Table of band gap and maximum atomic spin moment for crystals that contain oxygen

The table holds band gap and maximum atomic spin moment for 6 crystals that contain oxygen. The values come from TASK calculations run in VASP. Structures had been relaxed with r2SCAN before these calculations.

| crystal | structure | band gap (eV) | max. spin moment of an atom (μB) |
|---|---|---|---|
| Mg2ZnNiO4 | Pm | 0.4 | 1.70 |
| VSnO4 | Cmmm | 0.4 | 1.14 |
| Mn3TeO6 | R-3 | 1.4 | 4.63 |
| BaSrRu2O6 | Imm2 | 0.0 | 1.63 |
| Ba2TaFeO6 | Fm-3m | 1.8 | 4.25 |
| ZrVO4 | Pc | 0.3 | 1.12 |

Of all entries, Ba2TaFeO6 has the largest band gap, at 1.8 eV, and BaSrRu2O6 the smallest, at 0.0 eV. Where the maximum atomic spin moment is larger, the band gap is mostly larger too. An exception: Mn3TeO6, with maximum atomic spin moment 4.63 μB, has a band gap of 1.4 eV, while Ba2TaFeO6, with maximum atomic spin moment 4.25 μB, has 1.8 eV. So Mn3TeO6 has the larger maximum atomic spin moment, but its band gap is smaller.